## Computed density of states near the Fermi level and work function for a set of films that contain tin

Here we look at 9 films that contain tin. Their density of states near the Fermi level and work function, as listed below, are results of calculations with WC, performed in SIESTA. Before these calculations were made, the structures were relaxed with PBE.

| crystal | crystal structure | film | DOS within 0.2 eV of the Fermi level (states/eV per atom) | work function (eV) |
|---|---|---|---|---|
| CoSn(10-10) | P6/mmm | 6.1 Å | 1.22 | 4.136 |
| Na2AgSn(10-10) | P6_3/mmc | 8.4 Å | 0.73 | 2.772 |
| CoAgSn2(010) | Pmn2_1 | 13.8 Å | 0.68 | 4.375 |
| PtSn4(001) | Ccce | 9.8 Å | 0.57 | 4.226 |
| Cu3Sn(0001) | P6_3/mmc | 6.5 Å | 0.41 | 4.560 |
| GeSnC2(11-20) | R3m | 3.4 Å | 0.39 | 4.117 |
| AgSnTeSe(11-20) | R3m | 6.3 Å | 0.33 | 4.627 |
| Si2Ge2SnC(100) | Imm2 | 5.8 Å | 0.30 | 4.736 |
| Si4Ge2SnC3(11-20) | R3m | 7.0 Å | 0.21 | 4.519 |

There is a general tendency for the work function to be smaller where the density of states near the Fermi level is higher. Not every crystal fits this picture. For CoAgSn2(010) the density of states near the Fermi level is 0.68 states/eV per atom, which is higher than the 0.39 states/eV per atom of GeSnC2(11-20), but for GeSnC2(11-20) the work function is 4.117 eV, and that of CoAgSn2(010), 4.375 eV, is larger. Among these crystals, the work function is largest for Si2Ge2SnC(100) and smallest for Na2AgSn(10-10), with values of 4.736 eV and 2.772 eV respectively.